**Band gap and electron affinity of films that contain aluminium**

The table below gives the band gap and electron affinity of 16 films that contain aluminium, calculated with PBEsol in GPAW. Structural relaxation was done beforehand, with PBE.

```json
[
  {"crystal": "AlGaO3(0001)", "crystal structure": "R-3", "film": "8.9 Å", "band gap (eV)": 3.481, "electron affinity (eV)": 3.058},
  {"crystal": "AlN(10-10)", "crystal structure": "wurtzite", "film": "8.1 Å", "band gap (eV)": 2.522, "electron affinity (eV)": 3.165},
  {"crystal": "AlAuC2N4(010)", "crystal structure": "C2/m", "film": "7.9 Å", "band gap (eV)": 2.246, "electron affinity (eV)": 3.301},
  {"crystal": "GaAlN2(010)", "crystal structure": "Cm", "film": "7.9 Å", "band gap (eV)": 2.122, "electron affinity (eV)": 3.661},
  {"crystal": "GaAlP2(11-20)", "crystal structure": "P3m1", "film": "3.9 Å", "band gap (eV)": 2.076, "electron affinity (eV)": 3.705},
  {"crystal": "AlGa2InP4(010)", "crystal structure": "Cm", "film": "4.0 Å", "band gap (eV)": 1.989, "electron affinity (eV)": 3.802},
  {"crystal": "AlGa2As2P(010)", "crystal structure": "Imm2", "film": "4.0 Å", "band gap (eV)": 1.781, "electron affinity (eV)": 3.612},
  {"crystal": "AlGaInAs3(010)", "crystal structure": "Imm2", "film": "4.2 Å", "band gap (eV)": 1.325, "electron affinity (eV)": 3.943},
  {"crystal": "AlGa4P5(100)", "crystal structure": "Imm2", "film": "7.8 Å", "band gap (eV)": 1.286, "electron affinity (eV)": 4.201},
  {"crystal": "AlGa3AsP3(010)", "crystal structure": "Cm", "film": "7.9 Å", "band gap (eV)": 1.252, "electron affinity (eV)": 4.092},
  {"crystal": "AlGaBiSb(11-20)", "crystal structure": "R3m", "film": "4.5 Å", "band gap (eV)": 0.991, "electron affinity (eV)": 3.817},
  {"crystal": "Al4GaP5(100)", "crystal structure": "I-4", "film": "17.4 Å", "band gap (eV)": 0.906, "electron affinity (eV)": 4.637},
  {"crystal": "AlSb(110)", "crystal structure": "zinc blende", "film": "19.8 Å", "band gap (eV)": 0.646, "electron affinity (eV)": 4.219},
  {"crystal": "AlGaInP3(010)", "crystal structure": "Imm2", "film": "6.0 Å", "band gap (eV)": 0.430, "electron affinity (eV)": 4.945},
  {"crystal": "AlInSbAs(11-20)", "crystal structure": "R3m", "film": "6.6 Å", "band gap (eV)": 0.348, "electron affinity (eV)": 4.658},
  {"crystal": "AlGaAsN(11-20)", "crystal structure": "R3m", "film": "5.4 Å", "band gap (eV)": 0.251, "electron affinity (eV)": 4.818}
]
```

Crystals with a larger band gap tend to have a smaller electron affinity. For GaAlP2(11-20) and AlGa2As2P(010), the relation is reversed. The band gap of GaAlP2(11-20) is larger (2.076 eV against 1.781 eV), but its electron affinity is larger (3.705 eV against 3.612 eV). At 4.945 eV, the electron affinity of AlGaInP3(010) is the largest in the set. At the other end is AlGaO3(0001), with 3.058 eV.